**Shear modulus and elastic constant C13 for a set of crystals of three elements**

The table lists the shear modulus and elastic constant C13 of 11 crystals of three elements. All values were calculated with PBE in Quantum ESPRESSO 7.5.

```
crystal           shear modulus (GPa)  C13 (GPa)
Mg3Te2Se (P3m1)                    13      24.24
ZnIn2Se4 (I-4)                     17      21.43
Ga4BiSb3 (P-4m2)                   23      27.62
GaInS3 (R32)                       24      46.43
Al2SbAs (R3m)                      33      28.38
LiBeAs (P4/nmm)                    34      21.47
LuYO3 (P3m1)                       40      94.44
ScAl5N6 (R3)                       96     111.93
AlGa2N3 (P3m1)                    108      76.09
Si5GeC4 (I-4)                     140     101.00
Ti3CN2 (P-3m1)                    191     149.33
```

In this table, the shear modulus tends to be higher where the elastic constant C13 is higher. Ga4BiSb3 and LiBeAs do not fit the tendency. The elastic constant C13 is 27.62 GPa for Ga4BiSb3 and 21.47 GPa for LiBeAs. The shear modulus is 23 GPa for Ga4BiSb3 and 34 GPa for LiBeAs, so the shear modulus of Ga4BiSb3 is lower. Split the table into the 3 crystals that contain nitrogen and the rest. The mean shear modulus is 132 GPa for the first group and 40 GPa for the second. Ti3CN2 has the highest shear modulus in the table, at 191 GPa. Mg3Te2Se has the lowest, at 13 GPa.